Below are 8 crystals that contain cadmium with their bulk modulus, shear modulus, effective electron mass and Poisson's ratio. All values were calculated with PBE in CP2K.

```
crystal,bulk modulus (GPa),shear modulus (GPa),electron mass (mₑ),Poisson's ratio
Cd2TeS (P-4m2),43.66,15.20,0.06,0.344
ZnCdTe2 (R3m),39.71,17.12,0.06,0.312
ZnCdHgS3 (P3m1),55.73,19.67,0.07,0.342
CdS (zinc blende),53.94,17.29,0.12,0.355
GaInCdSe4 (I-4),29.08,17.00,0.12,0.255
AlInCdO4 (R3m),144.36,38.61,0.21,0.377
Sc2CdO4 (spinel),139.92,57.02,0.35,0.321
Cd2SnF6 (Cmmm),84.30,20.07,0.63,0.390
```

In most cases a larger effective electron mass goes with a higher shear modulus, although there are exceptions. There are exceptions, such as GaInCdSe4 compared with ZnCdHgS3. The effective electron mass is larger for GaInCdSe4, at 0.12 mₑ rather than 0.07 mₑ, and yet the shear modulus is lower, at 17.00 GPa rather than 19.67 GPa. Averaged over the 3 crystals that contain sulfur, the effective electron mass is 0.08 mₑ. For the others it is 0.27 mₑ.